The following table collects the calculated minimum direct gaps of 13 crystals of two elements. The calculations were carried out in ABINIT at the G0W0@PBE level. Structural relaxation preceded the calculations and was carried out with PBEsol. The mean atomic mass given in the table is not a result of the calculations but follows directly from the chemical formula.

```
crystal     structure  minimum direct gap (eV)  mean atomic mass (u)
Cs3Bi           Fm-3m                    1.503                   152
MgI2         P6_3/mmc                    3.212                    93
ZrSe2        P4_2/nmc                    0.962                    83
CdS          wurtzite                    2.247                    72
HfO2         P4_2/mnm                    5.809                    70
SiGe             Pmma                    1.049                    50
ZnS       zinc blende                    3.333                    49
Li2Te    antifluorite                    4.699                    47
InF3        ReO3 type                    8.335                    43
CaCl2            Pnnm                    8.572                    37
YF3         ReO3 type                   11.239                    36
ScF3        ReO3 type                   11.633                    25
SiO2           rutile                    7.862                    20
```

Of all crystals listed, ScF3 has the largest minimum direct gap (11.633 eV) and ZrSe2 the smallest (0.962 eV). Crystals with a larger minimum direct gap tend to have a lower mean atomic mass.

A counterexample is provided by MgI2 and SiGe. The minimum direct gap is 3.212 eV for MgI2 and 1.049 eV for SiGe, so that of MgI2 is larger. The mean atomic mass is 93 u for MgI2 and 50 u for SiGe, so that of MgI2 is higher. The tendency is also violated by Cs3Bi relative to ZrSe2. With 1.503 eV, the minimum direct gap of Cs3Bi is larger than the 0.962 eV of ZrSe2, whereas the mean atomic mass of Cs3Bi is higher, at 152 u against 83 u. A mean minimum direct gap of 10.402 eV is found for the 3 crystals that contain fluorine, and one of 3.925 eV for the rest.